The table covers 15 point defects in crystals that contain germanium. Each row gives change in volume per atom and distance to the site's neighbours as calculated with LAK, using VASP.

```
crystal	crystal structure	defect	change in volume (%)	mean distance to neighbours (Å)
Si4GeSn3	P2	25% Bi	12.605	2.844
GeSn	zinc blende	25% As	3.533	2.774
WSiGe	Cm	11.1% Bi	3.242	2.803
Si3Ge	C2	25% Sb	2.876	2.651
SiGeSn2	P-4m2	12.5% Sb	2.583	2.894
V3Ge	Pm-3n	16.7% Mo	2.057	2.808
Ru2SiGe	P4/mmm	25% As	1.961	2.600
Ge7Sn	P3m1	Bi-doped, cell of 32 atoms	1.569	2.760
Pt2SiGe	P2_1/m	25% As	1.558	2.772
Si5GeSn2	P3m1	In-doped, cell of 32 atoms	1.523	2.590
Ti3GeC2	P6_3/mmc	16.7% Sn	1.410	2.990
CoNiSiGe	Pmm2	12.5% Cu	1.183	2.484
Si5Ge2C3	I-4m2	16.7% N	-0.237	1.990
Ti3Co3SiGe2	P-6	16.7% As	-0.265	2.550
Ge3Sn	P6_3mc	12.5% Al	-1.549	2.519
```

Si5Ge2C3 with 16.7% N has the smallest distance to the site's neighbours, 1.990 Å, and Ti3GeC2 with 16.7% Sn the largest, 2.990 Å. As a rule, though not a strict one, a crystal with a larger change in volume per atom also has a larger distance to the site's neighbours. Compare Si3Ge with 25% Sb with Ti3GeC2 with 16.7% Sn. The change in volume per atom is 2.876 % for Si3Ge with 25% Sb and 1.410 % for Ti3GeC2 with 16.7% Sn. The distance to the site's neighbours is 2.651 Å and 2.990 Å. So Si3Ge with 25% Sb has the larger change in volume per atom and yet the smaller distance to the site's neighbours.